Calculations with PBE in Quantum ESPRESSO provided the band gap and ionisation energy of the 7 films that contain silicon listed here.

| crystal | crystal structure | film | band gap (eV) | ionisation energy (eV) |
|---|---|---|---|---|
| Si3N4(0001) | – | 7 Å, N at the surface | 1.88 | 5.76 |
| HfSiC2(11-20) | R3m | 9.9 Å | 0.78 | 3.71 |
| SiGe2(100) | C2/m | 18.0 Å, H-capped | 0.71 | 4.38 |
| Sc2TiSiO7(010) | Cm | 13.2 Å | 3.73 | 6.27 |
| LiSi2N3(110) | Cmc2_1 | 4.6 Å | 3.22 | 5.21 |
| BeSiN2(110) | I-42d | 7.2 Å | 2.30 | 6.04 |
| SiSn(100) | Pmm2 | 6.4 Å, H-capped | 1.32 | 4.72 |

Crystals with a higher ionisation energy mostly have a larger band gap as well. The tendency fails for Si3N4(0001) and LiSi2N3(110). Although Si3N4(0001) has the higher ionisation energy, 5.76 eV against 5.21 eV, its band gap of 1.88 eV is smaller than the 3.22 eV of LiSi2N3(110). A mean ionisation energy of 5.67 eV is found for the 3 crystals that contain nitrogen, against 4.77 eV for the remaining ones. Among these crystals, the ionisation energy is highest for Sc2TiSiO7(010), at 6.27 eV, and lowest for HfSiC2(11-20), at 3.71 eV.